## The density of states near the Fermi level, density, formation energy and mean nearest-neighbour distance of crystals that contain silicon from calculation

For each of 12 crystals that contain silicon, the table gives the density of states near the Fermi level, density, formation energy and mean nearest-neighbour distance as calculated with r2SCAN in the unnamed code.

| crystal | structure | DOS within 0.2 eV of the Fermi level (states/eV per atom) | density (g/cm³) | formation energy (eV/atom) | mean nearest-neighbour distance (Å) |
|---|---|---|---|---|---|
| HfNbSi | Ima2 | 0.548 | 9.6 | −0.719 | 2.662 |
| TiTa3Si2 | Fmm2 | 0.575 | 11.3 | −0.653 | 2.586 |
| La2NiSiTe6 | P4/mmm | 0.516 | 6.5 | −0.618 | 2.784 |
| SrZnSi | P6_3/mmc | 0.178 | 4.2 | −0.519 | 2.760 |
| Ti4Si3Ge | P2/m | 0.493 | 4.9 | −0.515 | 2.614 |
| TiPdSi2 | Pmc2_1 | 0.388 | 5.9 | −0.477 | 2.445 |
| CoNiSi2 | P2_1 | 0.383 | 6.7 | −0.449 | 2.312 |
| TaV2MoSi4 | Pmm2 | 0.542 | 7.2 | −0.257 | 2.544 |
| Nb2SiC | Pmc2_1 | 0.340 | 6.6 | −0.255 | 2.227 |
| RuSi2 | fluorite | 0.683 | 5.8 | −0.237 | 2.440 |
| W6Si2Ge | P-62m | 0.487 | 15.3 | 0.124 | 2.570 |
| Si3GeC4 | Cm | 0.148 | 3.9 | 0.677 | 1.762 |

Where the formation energy is higher, the mean nearest-neighbour distance is mostly smaller. W6Si2Ge does not follow this: its formation energy is higher than that of CoNiSi2 (0.124 eV/atom against −0.449 eV/atom), yet its mean nearest-neighbour distance is larger (2.570 Å against 2.312 Å). Comparing La2NiSiTe6 with HfNbSi gives another exception, since for La2NiSiTe6 a higher formation energy (−0.618 eV/atom against −0.719 eV/atom) comes together with a mean nearest-neighbour distance that is larger (2.784 Å against 2.662 Å). The largest mean nearest-neighbour distance in the table belongs to La2NiSiTe6 (2.784 Å), the smallest to Si3GeC4 (1.762 Å).